## A survey of crystals of four elements by calculated net spin moment per atom, effective hole mass and effective electron mass

The table below collects the calculated net spin moment per atom, effective hole mass and effective electron mass of 7 crystals of four elements, obtained with PBE+U in VASP. The structures used here had been relaxed beforehand with PBEsol. Mean atomic masses are taken from the formula rather than from the calculations.

```
crystal             net moment per atom (μB)  mean atomic mass (u)  hole mass (mₑ)  electron mass (mₑ)
NiPbBi2O6 (R3)                          0.20                 77.98           2.289               1.465
NiSnBi2O6 (R3)                          0.20                 69.14           2.224               0.778
NaTlNiF4 (I4mm)                         0.29                 51.72           1.143               0.677
MgCr4CdSe8 (F-43m)                      0.86                 69.75           0.504               0.497
FeCu2SiTe4 (Fmm2)                       0.00                 90.18           0.257               0.459
Mn2ZnCdTe4 (Cm)                         1.25                 99.76           0.212               0.098
MnCdTeSe (R3m)                          1.25                 93.48           0.188               0.086
```

Sorted by effective electron mass, the crystals stand in exactly the same order as sorted by effective hole mass, without exception. With 1.465 mₑ, NiPbBi2O6 has the largest effective electron mass in the table, and MnCdTeSe has the smallest, at 0.086 mₑ. Among the 3 crystals that contain nickel, the mean effective electron mass is 0.973 mₑ, compared with 0.285 mₑ for the remaining ones.